### Gap between filled and empty levels, defect formation energy and maximum atomic spin moment across silicon vacancies

The table lists gap between filled and empty levels, defect formation energy and maximum atomic spin moment for 7 silicon vacancies. All values were calculated with PBE in CP2K 2026.2.

```
crystal   crystal structure                                      defect  gap between filled and empty levels (eV)  defect formation energy (eV)  max. spin moment of an atom (μB)
SiGeO4               C222_1                Si vacancy, cell of 23 atoms                                      1.18                         14.00                              0.97
Si2N2O               Cmc2_1                Si vacancy, cell of 29 atoms                                      0.38                         12.01                              0.95
SiO2                 P6_322                Si vacancy, cell of 35 atoms                                      0.17                          7.43                              0.98
Si3Ge3N8                 C2  Si vacancy (site 1 of 2), cell of 27 atoms                                      0.16                          9.75                              0.81
SiC                  P6_3mc  Si vacancy (site 1 of 2), cell of 31 atoms                                      0.00                          6.38                              0.00
Si5SnC6                P31m  Si vacancy (site 1 of 2), cell of 35 atoms                                      0.00                          7.72                              0.72
Si7Sn5                 P3m1  Si vacancy (site 2 of 7), cell of 35 atoms                                      0.00                          1.68                              0.01
```

Gap between filled and empty levels and maximum atomic spin moment tend to go together. Where the gap between filled and empty levels is larger, the maximum atomic spin moment is usually larger too. The Si vacancy in SiGeO4 and the Si vacancy in SiO2 are one exception. The gap between filled and empty levels of the Si vacancy in SiGeO4 is larger (1.18 eV against 0.17 eV). But its maximum atomic spin moment is smaller (0.97 μB against 0.98 μB). All defects here are neutral. The energies refer to exchanging atoms with the pure elements.